## Computed outward shift of the neighbours and maximum shift of a host atom of point defects in crystals that contain phosphorus

The following table holds the outward shift of the neighbours and maximum shift of a host atom of 6 point defects in crystals that contain phosphorus. Each value was obtained from a PBEsol calculation in CP2K 2026.2.

| crystal | crystal structure | defect | mean outward shift of neighbours (Å) | max. shift of a host atom (Å) |
|---|---|---|---|---|
| Al6GaAs6P | Cm | Al vacancy (site 6 of 6), cell of 27 atoms | -0.205 | 0.30 |
| RuP2 | Pnnm | Ru vacancy, cell of 23 atoms | -0.083 | 0.19 |
| CaYPS | Pmmm | Y vacancy, −1.6% biaxial strain in the (100) plane, cell of 31 atoms | 0.071 | 0.10 |
| In2SbP | P3m1 | In-on-Sb antisite (site 2 of 2), cell of 32 atoms | -0.054 | 0.19 |
| AlInP2 | P-4m2 | In vacancy, −1% biaxial strain in the (001) plane, cell of 31 atoms | -0.336 | 0.39 |
| GaIn2AsP2 | P3m1 | In vacancy (next to 3 As and 1 P), cell of 23 atoms | -0.395 | 0.47 |

Among these crystals, the Y vacancy in CaYPS reaches the largest outward shift of the neighbours. The crystal with the smallest outward shift of the neighbours is the In vacancy in GaIn2AsP2. Where the maximum shift of a host atom is larger, the outward shift of the neighbours is usually smaller. Averaged over the 3 crystals that contain indium, the outward shift of the neighbours is -0.262 Å. For the remaining crystals the mean is -0.072 Å.